Densities of states near the Fermi level of crystals of space group P-3m1

Calculated densities of states near the Fermi level of 11 crystals of space group P-3m1. Method LDA, program GPAW. Structures were relaxed beforehand with PBE. Unlike the other columns, mean atomic mass follows directly from the formula.

| crystal | DOS within 0.2 eV of the Fermi level (states/eV per atom) | mean atomic mass (u) |
|---|---|---|
| Si2C | 0.184 | 22.7 |
| CoNi2Si6 | 0.198 | 38.3 |
| Nb2BiSbS4 | 0.245 | 80.6 |
| Ge2C | 0.251 | 52.4 |
| Al3Cu2 | 0.291 | 41.6 |
| Cu3AuSn4 | 0.352 | 107.8 |
| NbMoN2 | 0.401 | 54.2 |
| Ni3IrSi2 | 0.402 | 70.7 |
| In2CuSn | 0.431 | 103.0 |
| NiAgSn2 | 0.456 | 101.0 |
| Sn2C | 0.547 | 83.1 |

On the whole, the higher the density of states near the Fermi level, the higher the mean atomic mass. An exception is Sn2C: its density of states near the Fermi level is higher than that of Cu3AuSn4 (0.547 states/eV per atom against 0.352 states/eV per atom), yet its mean atomic mass is lower (83.1 u against 107.8 u).